# Worked example: minimum direct gaps of crystals of three elements

For this exercise we calculated the minimum direct gaps of 9 crystals of three elements with PBEsol, using CP2K, and collected the results in the table. The mean atomic mass is included for comparison. It is taken from the formula and does not depend on the calculations.

| crystal | structure | minimum direct gap (eV) | mean atomic mass (u) |
|---|---|---|---|
| Li2SiO3 | Cmc2_1 | 5.4 | 14.99 |
| KGeI3 | cubic perovskite | 0.3 | 98.49 |
| YGaN2 | P-4m2 | 1.7 | 46.66 |
| CsMgF3 | cubic perovskite | 6.6 | 42.84 |
| Ta3VO10 | Pm | 1.5 | 53.84 |
| AlB3N4 | P-43m | 3.5 | 14.43 |
| Hf3SnO8 | Amm2 | 2.9 | 65.18 |
| Si2SnO6 | C222 | 3.3 | 30.10 |
| GaInO3 | R32 | 1.5 | 46.51 |

- The minimum direct gap is largest for CsMgF3, at 6.6 eV, and smallest for KGeI3, at 0.3 eV.
- Crystals with a higher mean atomic mass mostly have a smaller minimum direct gap, although this is a tendency rather than a strict rule.
- The tendency does not hold for Hf3SnO8 and GaInO3. The mean atomic mass of Hf3SnO8 is higher, 65.18 u against 46.51 u, but its minimum direct gap, 2.9 eV, is larger than that of GaInO3, 1.5 eV.